Crystals of two elements: density of states near the Fermi level, degree of spin polarisation near the Fermi level and maximum atomic spin moment

The table lists the density of states near the Fermi level, degree of spin polarisation near the Fermi level and maximum atomic spin moment of 6 crystals of two elements, calculated with RPBE in GPAW 26.7.0. Structures: relaxed with PBEsol before the calculations reported here. The formula alone fixes the mean atomic mass, so it is not a result of the calculations.

| crystal | structure | mean atomic mass (u) | DOS within 0.2 eV of the Fermi level (states/eV per atom) | degree of spin polarisation (%) | max. spin moment of an atom (μB) |
|---|---|---|---|---|---|
| Co2Mo | cubic Laves | 71.27 | 1.620 | 22.49 | 0.62 |
| AlCo3 | Cu3Au type | 50.95 | 1.491 | 79.03 | 1.29 |
| CoCu3 | Pmm2 | 62.39 | 0.831 | 56.21 | 1.47 |
| FeNi | P4/mmm | 57.27 | 0.608 | 34.85 | 2.59 |
| CoIr2 | CdI2 type | 147.79 | 1.060 | 16.00 | 1.47 |
| Mn3Ge | Pm-3n | 59.36 | 1.379 | 42.16 | 0.81 |

Where the maximum atomic spin moment is larger, the density of states near the Fermi level tends to be lower. Compare AlCo3 and Mn3Ge: AlCo3 has the larger maximum atomic spin moment (1.29 μB, 0.81 μB), but the higher density of states near the Fermi level (1.491 states/eV per atom, 1.379 states/eV per atom). The density of states near the Fermi level ranges from 0.608 states/eV per atom for FeNi to 1.620 states/eV per atom for Co2Mo.